For 6 crystals of space group P6/mmm we calculated the densities of states near the Fermi level with LDA, using SIESTA 5.4.2, and collected the results in the table below. The atomic positions and cell shapes were taken from a prior relaxation with PBE. The mean atomic mass in the table is not a result of the calculations. It follows directly from the formula.

```
crystal  DOS within 0.2 eV of the Fermi level (states/eV per atom)  mean atomic mass (u)
FeGe                                                          0.84                    64
ZrCo3B2                                                       0.52                    48
ZrRh3B2                                                       0.40                    70
RbC8                                                          0.24                    20
PbC6                                                          0.23                    40
Hg                                                            0.01                   201
```

The mean atomic mass and the density of states near the Fermi level do not follow each other in any clear way here. FeGe has the highest density of states near the Fermi level in the table, at 0.84 states/eV per atom. The lowest density of states near the Fermi level belongs to Hg, at 0.01 states/eV per atom.